**Table of surface energy, band gap and electron affinity: films with (001) faces**

Listed here are the surface energy, band gap and electron affinity of 13 films with (001) faces, as obtained from PBEsol calculations run in SIESTA.

| crystal | crystal structure | film | surface energy (J/m²) | band gap (eV) | electron affinity (eV) |
|---|---|---|---|---|---|
| Ta2O5(001) | C2/c | 13.4 Å | 1.75 | 2.66 | 5.631 |
| TaAlO4(001) | P2/c | 4.9 Å | 1.59 | 2.64 | 4.092 |
| NaClO4(001) | Cmcm | 10.7 Å | 0.16 | 5.65 | 1.754 |
| ZnP2(001) | P4_12_12 | 13.8 Å | 0.66 | 1.49 | 3.333 |
| NaCl(001) | rock salt | 8.4 Å | 0.20 | 5.28 | 1.268 |
| SrNiO2(001) | Cmcm | 7.4 Å | 1.14 | 0.16 | 2.879 |
| CrO2(001) | P4_2/mnm | 5.8 Å | 1.56 | 0.53 | 5.512 |
| YNbO4(001) | P2/c | 7.9 Å | 1.07 | 3.49 | 3.574 |
| ZrSiO4(001) | I4_1/a | 10.5 Å | 1.23 | 4.05 | 3.341 |
| ZrO2(001) | Pnma | 9.7 Å | 0.85 | 3.82 | 2.116 |
| SiGeO4(001) | P2_1/c | 4.7 Å | 1.24 | 4.22 | 3.881 |
| PbF2(001) | P4_12_12 | 12.1 Å | 0.39 | 4.03 | 2.337 |
| AgCl(001) | rock salt | 5.4 Å | 0.21 | 1.63 | 4.492 |

If one sorts the crystals by electron affinity, the surface energy mostly increases along with it: a larger electron affinity tends to come with a higher surface energy. One exception is AgCl(001). Its electron affinity is larger than that of SrNiO2(001) (4.492 eV against 2.879 eV), and still its surface energy, at 0.21 J/m², is lower than that of SrNiO2(001), at 1.14 J/m². If we separate the 3 crystals that contain chlorine from the rest, their mean electron affinity is 2.505 eV, against 3.670 eV for the rest.